Listed here are the band gap, mean nearest-neighbour distance and surface energy of 15 films with (010) faces that contain tin, each value calculated with PBEsol in VASP.

```
crystal             crystal structure    film  band gap (eV)  mean nearest-neighbour distance (Å)  surface energy (J/m²)
NiCu2Sn(010)                   P2_1/m   6.4 Å           0.00                                2.551                  1.253
HfZn2SnO6(010)                 P2_1/c  10.7 Å           1.79                                1.976                  1.188
Ru2SnSeS2(010)                     Pc  18.1 Å           0.00                                2.345                  1.131
Y2AlSi2Sn(010)                   C2/m   4.2 Å           0.00                                2.665                  1.105
CuAg3Sn2(010)                    Immm   8.4 Å           0.00                                2.728                  0.874
Si2GeSn(010)                       Cm   5.1 Å           0.00                                2.536                  0.548
PbSnS2(010)                      Amm2   6.2 Å           0.68                                2.542                  0.506
SiGeSn2(010)                     Fmm2   5.3 Å           0.00                                2.609                  0.496
InSn(010)                        C2/m   9.9 Å           0.00                                3.139                  0.474
CdAuSn8(010)                     C222   5.9 Å           0.00                                2.823                  0.471
Sn2PbO3(010)                   P2_1/m   3.9 Å           1.60                                2.123                  0.451
In2AuSn2(010)                    Fmm2   9.7 Å           0.00                                2.991                  0.447
Na6ZnSn2(010)                    C2/m   5.4 Å           0.00                                2.844                  0.322
BaAg2SnS4(010)                   I222  10.7 Å           1.17                                2.494                  0.274
GeSnSb2Te3Se2(010)                 Cm   8.9 Å           0.00                                2.772                  0.268
```

No crystal here has a mean nearest-neighbour distance above that of InSn(010) (3.139 Å) or below that of HfZn2SnO6(010) (1.976 Å). The band gap and the mean nearest-neighbour distance tend to move in opposite directions, with some exceptions. The tendency does not hold for PbSnS2(010) and Ru2SnSeS2(010). The band gap of PbSnS2(010) is larger (0.68 eV against 0.00 eV), but its mean nearest-neighbour distance (2.542 Å) is larger than that of Ru2SnSeS2(010) (2.345 Å).